The density, net spin moment per atom, density of states near the Fermi level and formation energy of 8 crystals of space group P-6m2 were obtained from LDA calculations performed with VASP 6.6.1 and are collected in the table.

```
crystal    density (g/cm³)  net moment per atom (μB)  DOS within 0.2 eV of the Fermi level (states/eV per atom)  formation energy (eV/atom)
Mn3Fe3Sn2            9.253                       1.3                                                       0.90                       0.099
NbVS4                4.364                       0.1                                                       0.87                      −1.102
Mn3Fe3Pb2           11.390                       1.3                                                       0.81                       0.390
NbVSe4               6.421                       0.1                                                       0.78                      −0.782
NbVO4                5.269                       0.0                                                       0.75                      −2.398
CrMoN2               8.285                       0.2                                                       0.72                      −0.647
MnPd3B2C2            8.779                       0.2                                                       0.36                       0.444
TiCrIn2O6            6.193                       0.3                                                       0.32                      −2.289
```

A mean net spin moment per atom of 0.9 μB is obtained for the 3 crystals that contain manganese, compared with 0.1 μB for the rest. A tendency is observed for the net spin moment per atom to be larger where the density is higher. CrMoN2 goes against this: its density is higher than that of TiCrIn2O6 (8.285 g/cm³ against 6.193 g/cm³), yet its net spin moment per atom is smaller (0.2 μB against 0.3 μB).